The volume per atom, minimum direct gap and density of crystals that contain titanium

None of the values in this table are measured. The volume per atom, minimum direct gap and density of these 8 crystals that contain titanium come from PBE calculations carried out in ABINIT 10.8.3.

```
crystal            volume per atom (Å³)  minimum direct gap (eV)  density (g/cm³)
TiAl2PbO6 (I-42m)                10.387                     1.49              6.5
HfTiO4 (P-4m2)                   10.724                     2.48              7.5
TiGeO3 (Amm2)                    12.628                     2.41              4.4
NaTi2BiO6 (P4mm)                 13.315                     2.46              5.3
Ba2TiSnO6 (Pmm2)                 14.013                     2.18              6.4
TiGe2O6 (C2)                     16.059                     4.08              3.3
NaZrTiBiO6 (Cm)                  16.589                     3.22              4.7
Ti2GeO6 (C2)                     18.201                     3.80              2.7
```

The minimum direct gap runs from 1.49 eV for TiAl2PbO6 up to 4.08 eV for TiGe2O6. In most cases, going to a crystal with a larger volume per atom also brings a larger minimum direct gap.

A counterexample is Ba2TiSnO6, which has a larger volume per atom than HfTiO4 (14.013 Å³ against 10.724 Å³) and still a minimum direct gap that is smaller (2.18 eV against 2.48 eV). If we split the table, the 3 crystals that contain germanium average 3.43 eV in minimum direct gap, and the rest average 2.37 eV. These results do not tell us whether each crystal can be made. Some of them exist only as calculations.